## Films with (100) faces: ionisation energy and band gap

The ionisation energy and band gap of 9 films with (100) faces are given in the table. All of them were obtained from calculations with PBEsol in the unnamed plane-wave code.

| crystal | crystal structure | film | ionisation energy (eV) | band gap (eV) |
|---|---|---|---|---|
| Ga5Sb3AsN(100) | – | 8 Å, N at the surface | 4.720 | 0.73 |
| LaTaO4(100) | I-4m2 | 6.0 Å | 5.335 | 1.91 |
| LuCrO3(100) | Pnma | 8.2 Å | 4.014 | 0.39 |
| V2O5(100) | Pmmn | 8.8 Å | 7.208 | 1.47 |
| ZrTiO4(100) | I-4m2 | 3.9 Å | 7.201 | 3.64 |
| ZnGeO3(100) | Pnma | 5.1 Å | 6.454 | 1.43 |
| Mg4ZnO5(100) | C2/m | 12.9 Å | 4.292 | 0.25 |
| MgH2(100) | rutile | 15.6 Å | 5.996 | 3.05 |
| ZrO2(100) | P2_1/c | 5.1 Å | 7.362 | 3.36 |

There is a tendency for a higher ionisation energy to go with a larger band gap. It is a tendency, not a strict rule. An example that does not fit is V2O5(100), whose ionisation energy of 7.208 eV is higher than the 5.996 eV of MgH2(100), while its band gap, at 1.47 eV, is smaller than the 3.05 eV of MgH2(100). The ionisation energy is almost identical for V2O5(100) and ZrTiO4(100), at 7.208 eV and 7.201 eV. Their band gap is not: 1.47 eV for V2O5(100) and 3.64 eV for ZrTiO4(100). Of the crystals in the table, ZrTiO4(100) has the largest band gap (3.64 eV) and Mg4ZnO5(100) the smallest band gap (0.25 eV).